**Volume per atom, effective electron mass and effective hole mass computed for crystals of four elements**

Listed below are 8 crystals of four elements together with their volume per atom, effective electron mass and effective hole mass. All values were obtained from r2SCAN+rVV10 calculations performed in the unnamed code.

| crystal | structure | volume per atom (Å³) | electron mass (mₑ) | hole mass (mₑ) |
|---|---|---|---|---|
| GeBiSbTe4 | R-3m | 31.790 | 0.1 | 0.125 |
| Al3GaInSb5 | R3m | 30.092 | 0.1 | 0.152 |
| In8TeSe6S | P3m1 | 29.903 | 0.1 | 0.344 |
| ZnCdSn2O4 | P4mm | 14.865 | 0.4 | 0.575 |
| TiSnPb2O6 | P4mm | 13.084 | 0.5 | 0.613 |
| Sc2TaNbO8 | I-4 | 10.789 | 2.4 | 1.758 |
| Li2NbBiO6 | R3 | 11.617 | 0.7 | 2.059 |
| LiMoBiO6 | Imma | 15.677 | 1.0 | 3.016 |

Of the crystals listed, GeBiSbTe4 has the largest volume per atom (31.790 Å³) and Sc2TaNbO8 the smallest (10.789 Å³). As a tendency, the effective electron mass is smaller for crystals whose volume per atom is larger. One case that departs from this is LiMoBiO6, whose volume per atom of 15.677 Å³ exceeds the 13.084 Å³ of TiSnPb2O6, while its effective electron mass of 1.0 mₑ is larger than the 0.5 mₑ of TiSnPb2O6. Averaged over the 5 crystals that contain oxygen, the volume per atom is 13.206 Å³, while the remaining crystals average 30.595 Å³.